Calculated formation energy and mean nearest-neighbour distance for crystals that contain silicon

Using CP2K and PBEsol, the formation energy and mean nearest-neighbour distance were calculated for 12 crystals that contain silicon. The results are tabulated below. The mean atomic mass is not a calculated result but follows directly from the chemical formula.

| crystal | formation energy (eV/atom) | mean atomic mass (u) | mean nearest-neighbour distance (Å) |
|---|---|---|---|
| SiSn3 (P-4m2) | 0.12 | 96.1 | 2.72 |
| Ru3Si (Fm-3m) | 0.06 | 82.8 | 2.59 |
| SiGe3Sn2 (P3m1) | 0.13 | 80.6 | 2.55 |
| RuSi (rock salt) | 0.03 | 64.6 | 2.43 |
| Pd3PtSi8 (Pm-3m) | -0.35 | 61.6 | 2.50 |
| ScCu2Si2 (I4/mmm) | -0.56 | 45.6 | 2.42 |
| CoSi (P2_13) | -0.63 | 43.5 | 2.30 |
| Co2NiPdSi8 (C2/m) | -0.45 | 42.3 | 2.31 |
| TiVSi2 (Pmmm) | -0.47 | 38.7 | 2.54 |
| CoNiSi4 (R-3m) | -0.50 | 38.3 | 2.30 |
| Si6GeC (Cm) | 0.17 | 31.6 | 2.15 |
| TiSiGeO6 (P2) | -2.40 | 27.2 | 1.69 |

There is a general tendency for the mean nearest-neighbour distance to increase along with the mean atomic mass, with some departures from it. One departure concerns ScCu2Si2 and TiVSi2. The mean atomic mass is 45.6 u for ScCu2Si2 and 38.7 u for TiVSi2, while the mean nearest-neighbour distance is 2.42 Å and 2.54 Å respectively, so the mean nearest-neighbour distance of ScCu2Si2 is smaller despite the higher mean atomic mass. The mean nearest-neighbour distances range from 1.69 Å for TiSiGeO6 to 2.72 Å for SiSn3.